This report covers 14 crystals of space group Cmmm. Their volume per atom and density were obtained from PET-OMAD-S calculations carried out with UPET. The mean atomic mass is not a calculated property here. It is taken straight from the composition given by the formula.

| crystal | volume per atom (Å³) | density (g/cm³) | mean atomic mass (u) |
|---|---|---|---|
| Hg2SnPbS4 | 22.2 | 7.98 | 107 |
| LiGa2As2 | 18.2 | 5.42 | 59 |
| K2BiSbF12 | 17.6 | 3.76 | 40 |
| TiAl2 | 15.6 | 3.62 | 34 |
| ZrTi2TaSi4 | 15.4 | 6.48 | 60 |
| LaY3N4 | 15.3 | 6.28 | 58 |
| TaVAl6 | 15.1 | 5.43 | 49 |
| CaMgC4 | 14.8 | 2.10 | 19 |
| YScInN3 | 12.8 | 6.30 | 48 |
| ScWO4 | 11.5 | 7.05 | 49 |
| SnSO4 | 11.0 | 5.38 | 36 |
| Sc4AlInN6 | 11.0 | 5.11 | 34 |
| ZrTi2SiO8 | 10.2 | 4.64 | 29 |
| Si3SnO8 | 8.9 | 5.16 | 28 |

In the density column the two ends are Hg2SnPbS4 and CaMgC4: Hg2SnPbS4 has the highest density with 7.98 g/cm³, and CaMgC4 the lowest density with 2.10 g/cm³. There is a tendency in the table: a higher density mostly comes with a higher mean atomic mass. Compare YScInN3 with LiGa2As2. Although YScInN3 has a higher density (6.30 g/cm³ versus 5.42 g/cm³), its mean atomic mass is lower (48 u versus 59 u). LiGa2As2 loses on density because its atoms take up more room, 18.2 Å³ per atom compared with 12.8 Å³ for YScInN3. Their greater mass does not make up for that.

Not all of these crystals need be possible to make. Calculations like these cannot settle that, and some of the structures exist only on paper.